For 8 crystals of space group P6_3mc, the Debye temperature and lattice parameter a were calculated with PBE using the unnamed plane-wave code. The results are collected in the following table.

| crystal | elastic Debye temperature (K) | a (Å) |
|---|---|---|
| TiNbAlC | 636 | 3.0782 |
| MgO | 608 | 3.2731 |
| ScGa2N3 | 532 | 3.3166 |
| ScNbInC | 467 | 3.2489 |
| ZnO | 398 | 3.2719 |
| ZnS | 351 | 3.8481 |
| CdO | 225 | 3.6407 |
| CdS | 220 | 4.1922 |

- Of the crystals in the table, TiNbAlC has the highest Debye temperature at 636 K, and CdS the lowest at 220 K.
- As a rule, the crystals whose Debye temperature is higher are those whose lattice parameter a is smaller. The tendency is not without exceptions.
- The tendency does not hold for MgO and ScNbInC: with 608 K the Debye temperature of MgO is higher than the 467 K of ScNbInC, while the lattice parameter a of MgO, 3.2731 Å, is larger than that of ScNbInC, 3.2489 Å.
- The tendency likewise fails for ScGa2N3 relative to ZnO. With values of 532 K and 398 K, the Debye temperature of ScGa2N3 is higher, whereas its lattice parameter a (3.3166 Å) is larger than that of ZnO (3.2719 Å).